Below are the mean nearest-neighbour distance and maximum atomic spin moment of 12 single layers that contain sulfur. They were calculated, not measured. The method was PBE, and the program was VASP.

| crystal | mean nearest-neighbour distance (Å) | max. spin moment of an atom (μB) |
|---|---|---|
| MnNiP2S6 | 2.145 | 4.293 |
| MnBi2Te2S2 | 2.831 | 4.255 |
| CrBi2Te2S2 | 2.804 | 3.578 |
| MnPtSeS3 | 2.384 | 2.984 |
| CrSBr | 2.432 | 2.921 |
| TiCrS3 | 2.398 | 2.868 |
| Mn2SbPS6 | 2.225 | 2.052 |
| Mn2AsPS6 | 2.203 | 2.027 |
| VTeS | 2.479 | 1.171 |
| HfVSe2S2 | 2.479 | 1.167 |
| NiBi2Te2S2 | 2.774 | 1.065 |
| VSn2Se2S4 | 2.497 | 1.039 |

The mean nearest-neighbour distance and the maximum atomic spin moment show no clear relation in this table. The maximum atomic spin moment ranges from 1.039 μB for VSn2Se2S4 to 4.293 μB for MnNiP2S6. The 3 crystals that contain vanadium have a mean maximum atomic spin moment of 1.126 μB. The others have a mean of 2.894 μB.